# Table of gap between filled and empty levels, change in volume per atom, distance to the site's neighbours and maximum atomic spin moment: point defects in crystals that contain gallium

The table lists the gap between filled and empty levels, change in volume per atom, distance to the site's neighbours and maximum atomic spin moment of 6 point defects in crystals that contain gallium, calculated with PBEsol in the unnamed code.

```
crystal,crystal structure,defect,gap between filled and empty levels (eV),change in volume (%),mean distance to neighbours (Å),max. spin moment of an atom (μB)
GaCuSe2,I-42d,"V-doped, cell of 40 atoms",0.00,1.289,2.46,2.535
Ga2TeSe2,I4_1md,"Bi-doped, cell of 30 atoms",0.35,-0.196,2.71,0.325
AlGaO3,Cc,"N-doped, cell of 40 atoms",0.92,0.864,1.89,0.568
Sc2AlGaO6,Cm,"Cl-doped, cell of 40 atoms",0.00,3.407,2.51,0.153
Al2GaAsP2,I-4m2,10% Pb,0.03,2.615,2.70,0.109
GaP,zinc blende,"Se-doped, cell of 32 atoms",0.13,1.641,2.58,0.238
```

Where the gap between filled and empty levels is larger, the change in volume per atom is usually smaller. Compare Al2GaAsP2 with 10% Pb with V-doped GaCuSe2: the gap between filled and empty levels is 0.03 eV against 0.00 eV, while the change in volume per atom is 2.615 % against 1.289 %, so Al2GaAsP2 with 10% Pb has the larger change in volume per atom despite the larger gap between filled and empty levels.